For 17 crystals of space group P6_3/mmc the calculated elastic constant C44, longitudinal speed of sound and bulk modulus are given below. The calculations used PET-MAD-S 1.6 and were run in UPET. The mean atomic masses were worked out from the formulas alone.

| crystal | C44 (GPa) | longitudinal speed of sound (km/s) | bulk modulus (GPa) | mean atomic mass (u) |
|---|---|---|---|---|
| Ta3Al3C5 | 176 | 6.534 | 206 | 62.17 |
| MgReN2 | 175 | 6.304 | 216 | 59.63 |
| Ti2Al3C4 | 160 | 9.774 | 174 | 24.97 |
| HfNbN2 | 155 | 6.170 | 250 | 74.85 |
| ScAl3C3 | 147 | 10.010 | 153 | 23.13 |
| Zr4SiC3 | 131 | 7.197 | 171 | 53.63 |
| TiAlMo2C2 | 129 | 7.046 | 185 | 48.46 |
| Hf2AsP | 127 | 4.905 | 139 | 115.72 |
| LaAl3C3 | 117 | 8.037 | 139 | 36.56 |
| Ga2Mo | 82 | 5.097 | 137 | 78.47 |
| Hf2SN2 | 58 | 5.076 | 169 | 83.41 |
| Zr2TiN | 53 | 5.986 | 120 | 61.08 |
| Sc2Ga | 52 | 5.675 | 77 | 53.21 |
| Si | 46 | 8.360 | 87 | 28.09 |
| Ge | 31 | 4.590 | 60 | 72.63 |
| NaPd2 | 26 | 4.239 | 85 | 78.61 |
| NaAuSe | 7 | 2.816 | 41 | 99.64 |

Of all entries, Ta3Al3C5 shows the highest elastic constant C44 (176 GPa) and NaAuSe the lowest (7 GPa). In most pairs of crystals, the one with the higher bulk modulus also has the higher elastic constant C44. Compare Hf2SN2 and Hf2AsP: bulk modulus 169 GPa and 139 GPa, elastic constant C44 58 GPa and 127 GPa. Here the crystal with the higher bulk modulus has the lower elastic constant C44, against the trend. A further exception is HfNbN2 compared with Ta3Al3C5. Although HfNbN2 has a higher bulk modulus (250 GPa versus 206 GPa), its elastic constant C44 of 155 GPa is lower than the 176 GPa found for Ta3Al3C5. The bulk modulus hardly separates Zr4SiC3 (171 GPa) from Hf2SN2 (169 GPa), while the elastic constant C44 does: 131 GPa compared with 58 GPa.